Crystals of space group I-4m2 that contain arsenic: mean nearest-neighbour distance and formation energy

Calculated values of mean nearest-neighbour distance and formation energy for 8 crystals of space group I-4m2 that contain arsenic are collected in the table. The calculations used PET-OMAD-S in UPET. The mean atomic mass needs no calculation of the crystal, since the formula fixes it.

```json
[
  {"crystal": "Ga5As2P3", "mean nearest-neighbour distance (Å)": 2.39, "formation energy (eV/atom)": -0.361, "mean atomic mass (u)": 59},
  {"crystal": "Al5As2P3", "mean nearest-neighbour distance (Å)": 2.40, "formation energy (eV/atom)": -0.509, "mean atomic mass (u)": 38},
  {"crystal": "Al7SbAs6", "mean nearest-neighbour distance (Å)": 2.48, "formation energy (eV/atom)": -0.375, "mean atomic mass (u)": 54},
  {"crystal": "Ga3In2SbAs4", "mean nearest-neighbour distance (Å)": 2.54, "formation energy (eV/atom)": -0.202, "mean atomic mass (u)": 86},
  {"crystal": "In5AsP4", "mean nearest-neighbour distance (Å)": 2.56, "formation energy (eV/atom)": -0.200, "mean atomic mass (u)": 77},
  {"crystal": "In5As2P3", "mean nearest-neighbour distance (Å)": 2.58, "formation energy (eV/atom)": -0.197, "mean atomic mass (u)": 82},
  {"crystal": "GaInSbAs", "mean nearest-neighbour distance (Å)": 2.58, "formation energy (eV/atom)": -0.138, "mean atomic mass (u)": 95},
  {"crystal": "In5SbAs2P2", "mean nearest-neighbour distance (Å)": 2.61, "formation energy (eV/atom)": -0.155, "mean atomic mass (u)": 91}
]
```

As a rule, a higher formation energy goes with a larger mean nearest-neighbour distance in this table. Compare Ga5As2P3 with Al5As2P3: Ga5As2P3 has the higher formation energy, -0.361 eV/atom against -0.509 eV/atom, and still its mean nearest-neighbour distance (2.39 Å) is smaller than that of Al5As2P3 (2.40 Å). Replacing one element by the next heavier member of its group, as in Al5As2P3 2.40 Å, Ga5As2P3 2.39 Å, In5As2P3 2.58 Å, does not move the mean nearest-neighbour distance steadily one way. At the top of the range, In5SbAs2P2 reaches a mean nearest-neighbour distance of 2.61 Å. At the bottom stands Ga5As2P3 with 2.39 Å.